### Computed surface energy and electron affinity for films with (11-20) faces

For 8 films with (11-20) faces, the table gives the surface energy and electron affinity. The calculations used PBE as implemented in VASP.

```
crystal            crystal structure    film  surface energy (J/m²)  electron affinity (eV)
CdGeN2(11-20)                    R3m   5.0 Å                   0.74                    4.89
AlGaIn2Sb4(11-20)                R3m   6.8 Å                   0.41                    4.47
AlGa2P3(11-20)                  P3m1   9.7 Å                   0.80                    4.42
Cd5Te2Se2S(11-20)                R3m   4.5 Å                   0.17                    3.71
RbLuSe2(11-20)                  R-3m   6.2 Å                   0.56                    2.52
KBrO3(11-20)                     R3m  18.1 Å                   0.12                    2.28
CsK3Cl4(11-20)                  R-3m   9.2 Å                   0.21                    1.44
LaYO3(11-20)                    P3m1   9.5 Å                   1.04                    1.34
```

In this set, the surface energy does not follow the electron affinity in any clear way. The electron affinity ranges from 1.34 eV for LaYO3(11-20) to 4.89 eV for CdGeN2(11-20). With almost equal electron affinities (4.47 eV and 4.42 eV), AlGaIn2Sb4(11-20) and AlGa2P3(11-20) still differ in surface energy: 0.41 J/m² against 0.80 J/m².